### Calculated longitudinal speed of sound, volume per atom and Young's modulus for crystals of space group P2/m

For 12 crystals of space group P2/m we calculated the longitudinal speed of sound, volume per atom and Young's modulus with PET-MAD-S 1.6, using UPET 0.3.1, and the results are collected in the following table.

| crystal | longitudinal speed of sound (km/s) | volume per atom (Å³) | Young's modulus (GPa) |
|---|---|---|---|
| Cu3Au5Sn8 | 3.32 | 21.3 | 67.1 |
| LuScF6 | 5.32 | 12.8 | 112.8 |
| LaLuF6 | 4.44 | 15.7 | 74.3 |
| ZrTi2MoC4 | 8.60 | 10.9 | 397.4 |
| Y4Sc3InN8 | 7.56 | 13.2 | 287.3 |
| Hf3Ti3CN5 | 6.70 | 10.8 | 372.6 |
| CuAu3Si4 | 4.11 | 16.8 | 79.2 |
| ScInN2 | 7.31 | 11.9 | 292.4 |
| Na2LiBi3S6 | 4.46 | 22.4 | 85.6 |
| Na2LiSb3S6 | 5.10 | 20.9 | 84.2 |
| CaCuAuSn2 | 3.50 | 22.9 | 56.3 |
| Na2LiAs3S6 | 5.61 | 18.2 | 92.6 |

ZrTi2MoC4 has the highest longitudinal speed of sound here, 8.60 km/s, while Cu3Au5Sn8 has the lowest longitudinal speed of sound, 3.32 km/s. The longitudinal speed of sound and the Young's modulus mostly rise together here.

Y4Sc3InN8 and Hf3Ti3CN5 go against this. Although Y4Sc3InN8 has the higher longitudinal speed of sound of the two, 7.56 km/s against 6.70 km/s, its Young's modulus is lower, 287.3 GPa against 372.6 GPa. The series Na2LiAs3S6 5.61 km/s, Na2LiSb3S6 5.10 km/s, Na2LiBi3S6 4.46 km/s swaps one element for the next one down its group, and each step lowers the longitudinal speed of sound.